# Calculated minimum direct gaps for crystals of space group R32

Calculated with r2SCAN+rVV10 in VASP, the minimum direct gaps of 7 crystals of space group R32 are collected in the table below. Before these calculations, all structures had been relaxed with r2SCAN. The mean atomic mass comes from the chemical formula, not from the calculations.

```json
[
  {"crystal": "CdSnO3", "mean atomic mass (u)": 56, "minimum direct gap (eV)": 1.180},
  {"crystal": "ZnSnO3", "mean atomic mass (u)": 46, "minimum direct gap (eV)": 1.862},
  {"crystal": "ScInO3", "mean atomic mass (u)": 42, "minimum direct gap (eV)": 3.707},
  {"crystal": "MgSnO3", "mean atomic mass (u)": 38, "minimum direct gap (eV)": 3.059},
  {"crystal": "YScO3", "mean atomic mass (u)": 36, "minimum direct gap (eV)": 4.977},
  {"crystal": "ScGaO3", "mean atomic mass (u)": 33, "minimum direct gap (eV)": 4.562},
  {"crystal": "ScAlO3", "mean atomic mass (u)": 24, "minimum direct gap (eV)": 5.041}
]
```

In most pairs, the crystal with the higher mean atomic mass has the smaller minimum direct gap. ScInO3 and MgSnO3 run against this tendency: ScInO3 has the higher mean atomic mass (42 u against 38 u), yet its minimum direct gap is larger, 3.707 eV against 3.059 eV. Replacing one element by the next heavier one in its group lowers the minimum direct gap each time: ScAlO3 5.041 eV, ScGaO3 4.562 eV, ScInO3 3.707 eV.